Volume per atom, effective electron mass and minimum direct gap of crystals of space group P3m1

The table below lists the volume per atom, effective electron mass and minimum direct gap of 6 crystals of space group P3m1, calculated with PBE+rVV10L in VASP.

| crystal | volume per atom (Å³) | electron mass (mₑ) | minimum direct gap (eV) |
|---|---|---|---|
| Mo2TeSeS2 | 20.521 | 0.66 | 1.20 |
| YScInN3 | 12.962 | 0.48 | 2.02 |
| Ga3InSe4 | 26.578 | 0.10 | 0.58 |
| WMoTe2Se2 | 22.980 | 0.51 | 1.14 |
| YGaInN3 | 12.400 | 0.14 | 1.23 |
| YAlInN3 | 11.986 | 0.43 | 1.90 |

YScInN3 has the largest minimum direct gap in the table, 2.02 eV, and Ga3InSe4 the smallest, 0.58 eV. Looking down the columns, the crystals with the larger minimum direct gap usually have the smaller volume per atom. YScInN3 and YGaInN3 go against this. The minimum direct gap of YScInN3 is larger (2.02 eV against 1.23 eV), but its volume per atom is larger than that of YGaInN3 (12.962 Å³ against 12.400 Å³).